### Maximum shift of a host atom, outward shift of the neighbours and defect formation energy for a set of point defects in crystals that contain antimony

I calculated the maximum shift of a host atom, outward shift of the neighbours and defect formation energy of 12 point defects in crystals that contain antimony with PBEsol, using VASP, and collected the results in the table below.

| crystal | crystal structure | defect | max. shift of a host atom (Å) | mean outward shift of neighbours (Å) | defect formation energy (eV) |
|---|---|---|---|---|---|
| AlIn2Sb3 | I-4m2 | Al vacancy, cell of 29 atoms | 0.4 | -0.37 | 2.3 |
| Al3Sb2As | Imm2 | Sb vacancy, cell of 29 atoms | 0.7 | -0.35 | 3.2 |
| In3SbAs2 | P3m1 | As vacancy (site 2 of 4), cell of 35 atoms | 0.6 | -0.33 | 2.4 |
| Al3GaSb3As | R3m | Ga vacancy, cell of 31 atoms | 0.3 | -0.29 | 2.5 |
| Ga2InSbAs2 | P3m1 | Sb vacancy, cell of 23 atoms | 0.4 | -0.19 | 2.5 |
| SrCd2SbP | P3m1 | P vacancy, cell of 29 atoms | 0.9 | -0.16 | 1.9 |
| BiSbTe2Se | – | Te vacancy (next to 1 Bi and 2 Sb), sheet, cell of 19 atoms | 0.2 | -0.08 | 1.4 |
| BeAuSb | Cmc2_1 | Be-on-Au antisite, cell of 24 atoms | 0.2 | -0.06 | 1.3 |
| InBi2SbTe6 | – | Sb-on-Bi antisite (site 1 of 2), sheet, cell of 20 atoms | 0.1 | -0.05 | 0.2 |
| TiCoSb | R3m | Co-on-Ti antisite, −2% biaxial strain in the (111) plane, cell of 24 atoms | 0.0 | -0.01 | 3.2 |
| TaFeSb | I-4m2 | Ta-on-Fe antisite, −0.5% biaxial strain in the (001) plane, cell of 24 atoms | 0.1 | 0.11 | 5.6 |
| NbFeSb | half-Heusler | Sb-on-Fe antisite, cell of 24 atoms | 0.2 | 0.20 | 8.0 |

I see a tendency for crystals with a larger maximum shift of a host atom to have a smaller outward shift of the neighbours, with some exceptions. This does not hold for the P vacancy in SrCd2SbP and the Al vacancy in AlIn2Sb3: the P vacancy in SrCd2SbP has the larger maximum shift of a host atom of the two, 0.9 Å against 0.4 Å, and still the larger outward shift of the neighbours, -0.16 Å against -0.37 Å. Of the crystals in the table, 4 contain arsenic. Their mean maximum shift of a host atom is 0.5 Å, while the others average 0.3 Å.

Defect energies in this data set refer to neutral defects, with atoms exchanged with the pure elements.